Below are 8 point defects in crystals that contain titanium. The change in volume per atom, maximum atomic spin moment, substitution energy and distance to the site's neighbours shown for them are PBEsol results from the unnamed code.

| crystal | crystal structure | defect | change in volume (%) | max. spin moment of an atom (μB) | substitution energy (eV) | mean distance to neighbours (Å) |
|---|---|---|---|---|---|---|
| PbTiO3 | P4mm | As-doped, cell of 40 atoms | 2.6 | 0.16 | 6.809 | 1.927 |
| TiAlCo2 | Heusler | Ga-doped, cell of 32 atoms | −0.1 | 0.58 | 0.287 | 2.504 |
| BaSrZrTiO6 | P4_2/m | V-doped, cell of 40 atoms | −1.7 | 0.65 | 3.091 | 1.959 |
| HfTiO4 | I-4m2 | V-doped, cell of 30 atoms | −0.6 | 0.68 | 2.741 | 1.938 |
| La2Ti2O7 | Fd-3m | V-doped, cell of 44 atoms | −0.3 | 0.76 | 2.620 | 1.958 |
| Ti | hcp | Fe-doped, cell of 36 atoms | −1.1 | 2.30 | 0.481 | 2.815 |
| ThTi2O6 | C2/c | Mn-doped, cell of 36 atoms | −0.7 | 2.33 | 4.188 | 1.893 |
| TiPt3 | Cu3Au type | Mn-doped, cell of 32 atoms | −0.7 | 2.49 | 0.614 | 2.715 |

The substitution energy and the distance to the site's neighbours tend to go opposite ways. A higher substitution energy usually comes with a smaller distance to the site's neighbours. There can be exceptions. As-doped PbTiO3 and Mn-doped ThTi2O6 break the pattern. The substitution energy of As-doped PbTiO3 is higher: 6.809 eV against 4.188 eV. But its distance to the site's neighbours is larger: 1.927 Å against 1.893 Å. Take the 5 crystals that contain oxygen as one group. Their substitution energy averages 3.890 eV. Everything else averages 0.461 eV. Each defect is neutral. The energy is for atoms swapped with the pure elements.